Bulk modulus, Debye temperature and density: results for crystals of space group I-4 that contain nitrogen

Here are the calculated bulk modulus, Debye temperature and density of 9 crystals of space group I-4 that contain nitrogen. Method: PBEsol, run in VASP 6.6.1.

```
crystal,bulk modulus (GPa),elastic Debye temperature (K),density (g/cm³)
AlNO4,51.2,477,2.663
Sc2AlGaN4,166.6,538,4.025
Zn2AlPN4,199.1,718,4.908
YAl2InN4,156.5,484,4.942
MgGa2GeN4,174.5,621,5.267
Zn2GaPN4,195.3,651,5.648
MgIn2GeN4,146.0,476,5.885
GaInB2N4,246.4,790,6.102
Ga4InN5,175.3,550,6.367
```

Crystals with a higher bulk modulus mostly have a higher Debye temperature as well. Not all crystals follow this. MgIn2GeN4 has a higher bulk modulus than AlNO4, 146.0 GPa against 51.2 GPa. Its Debye temperature, 476 K, is still lower than the 477 K of AlNO4. GaInB2N4 has the highest Debye temperature, at 790 K. MgIn2GeN4 has the lowest Debye temperature, at 476 K.